## Calculated transverse speed of sound and elastic constant C11 for crystals of space group P6_3/mmc

Calculated values of the transverse speed of sound and elastic constant C11 for 12 crystals of space group P6_3/mmc are collected in the table. The calculations used PBEsol in VASP 6.6.1.

```
crystal  transverse speed of sound (km/s)  C11 (GPa)
TaB2                                 4.58        584
NbNi3                                3.28        406
ZrAs                                 3.18        185
KZnP                                 3.05        124
KZnAs                                2.55        108
GaBiO3                               2.38        184
KZnSb                                2.19         89
BaAuP                                2.12        134
Li3Ag                                2.08         45
Mg3In                                1.97         66
Pb3BPO3                              1.70        137
Rb3Sb                                1.27         20
```

TaB2 has the highest transverse speed of sound in the table, 4.58 km/s, and Rb3Sb the lowest, 1.27 km/s. On the whole, the elastic constant C11 is higher where the transverse speed of sound is higher. Compare KZnSb with Pb3BPO3. The transverse speed of sound of KZnSb is higher (2.19 km/s against 1.70 km/s), while its elastic constant C11 is lower (89 GPa against 137 GPa). Likewise, KZnP does not fit the pattern when set beside GaBiO3. Its transverse speed of sound is higher (3.05 km/s against 2.38 km/s), yet the elastic constant C11 of KZnP is lower than that of GaBiO3, 124 GPa against 184 GPa. For KZnP 3.05 km/s, KZnAs 2.55 km/s, KZnSb 2.19 km/s, where a single element moves down its group, the transverse speed of sound falls every time.